I have now computed maximum atomic spin moment, degree of spin polarisation near the Fermi level and density of states near the Fermi level for 8 crystals that contain iron with PBEsol, running FLEUR, and the results are collected in the following table.

| crystal | max. spin moment of an atom (μB) | degree of spin polarisation (%) | DOS within 0.2 eV of the Fermi level (states/eV per atom) |
|---|---|---|---|
| FeCoNi (P3m1) | 2.3 | 58.5 | 1.27 |
| Fe3Mo (Cu3Au type) | 0.6 | 41.9 | 1.10 |
| FeCo2 (C2/m) | 2.5 | 52.3 | 1.00 |
| Fe2PI (R-3m) | 1.0 | 41.6 | 0.95 |
| Fe3Pd3Pt2 (P-4m2) | 3.1 | 48.0 | 0.91 |
| FePt (R-3m) | 2.9 | 48.9 | 0.76 |
| Fe3Ni2Pt (Cmmm) | 2.7 | 37.6 | 0.62 |
| Sr2FeRuO6 (P4/mmm) | 3.0 | 23.1 | 0.44 |

Of the crystals in the table, FeCoNi has the highest degree of spin polarisation near the Fermi level (58.5 %) and Sr2FeRuO6 the lowest degree of spin polarisation near the Fermi level (23.1 %). Broadly, a crystal with a higher density of states near the Fermi level also has a higher degree of spin polarisation near the Fermi level in these results. The trend does not hold for Fe3Mo and FePt. Although the density of states near the Fermi level of Fe3Mo is higher (1.10 states/eV per atom compared with 0.76 states/eV per atom), its degree of spin polarisation near the Fermi level of 41.9 % is lower than the 48.9 % of FePt.